**Computed density of states near the Fermi level and formation energy of crystals that contain silver**

Using Quantum ESPRESSO 7.5 with PBEsol, the density of states near the Fermi level and formation energy were calculated for 11 crystals that contain silver, and the table below presents them side by side. Unlike the other columns, the mean atomic mass is not computed from the calculations. It is fixed by the formula alone.

```
crystal  structure  DOS within 0.2 eV of the Fermi level (states/eV per atom)  mean atomic mass (u)  formation energy (eV/atom)
Ag2PdH4     I4/mmm                                                       0.06                  46.6                        0.12
AgAu2     P6_3/mmc                                                       0.25                 167.3                        0.04
Zn2CdAg    Heusler                                                       0.18                  87.8                        0.04
CuAg2Sn     P2_1/m                                                       0.25                  99.5                        0.00
Al4Ag         R-3m                                                       0.32                  43.2                       -0.04
InAg3        Fm-3m                                                       0.26                 109.6                       -0.05
HfInAg2    Heusler                                                       0.35                 127.3                       -0.10
SrAg5       P6/mmm                                                       0.41                 104.5                       -0.18
LiAg     CsCl type                                                       0.29                  57.4                       -0.19
ScAg4         I4/m                                                       0.35                  95.3                       -0.24
ZrAgGe      I4/mmm                                                       0.28                  90.6                       -0.56
```

The table suggests that the formation energy runs against the density of states near the Fermi level, so that a higher density of states near the Fermi level generally goes along with a lower formation energy. HfInAg2 and ZrAgGe run against this tendency. HfInAg2 has the higher density of states near the Fermi level (0.35 states/eV per atom against 0.28 states/eV per atom), while its formation energy of -0.10 eV/atom is higher than the -0.56 eV/atom of ZrAgGe. The density of states near the Fermi level ranges from 0.06 states/eV per atom for Ag2PdH4 up to 0.41 states/eV per atom for SrAg5, so these two crystals mark the lowest and the highest density of states near the Fermi level in the table.